For 8 crystals that contain sulfur, mean nearest-neighbour distance, longitudinal speed of sound, transverse speed of sound and Young's modulus were calculated with SOGGA using VASP. The results are listed below.

```
crystal	structure	mean nearest-neighbour distance (Å)	longitudinal speed of sound (km/s)	transverse speed of sound (km/s)	Young's modulus (GPa)
Al4SeC2S	I-4	2.07	7.814	4.4	157.88
W2S5O	I4/mmm	2.16	5.978	3.0	119.25
Zn2BeSeS2	I-4m2	2.24	5.527	3.0	97.65
In4SeC2S	I-4	2.29	4.733	2.5	94.15
MgZn2SeS2	I-4m2	2.37	5.117	2.5	67.54
HgS	wurtzite	2.54	3.278	1.4	42.94
Hg2SeS	Cm	2.57	3.082	1.3	39.37
Lu4SeS3	Pm-3m	2.68	4.233	2.2	116.39
```

Of all entries, Lu4SeS3 shows the largest mean nearest-neighbour distance and Al4SeC2S the smallest: 2.68 Å against 2.07 Å. Mean nearest-neighbour distance generally runs against transverse speed of sound: crystals whose transverse speed of sound is higher mostly have a smaller mean nearest-neighbour distance. An exception: Lu4SeS3 has a transverse speed of sound of 2.2 km/s against 1.4 km/s for HgS, so the higher value, but a mean nearest-neighbour distance of 2.68 Å against 2.54 Å, which is larger. Calculations like these say nothing about whether every crystal here can be made, and some are known only on paper.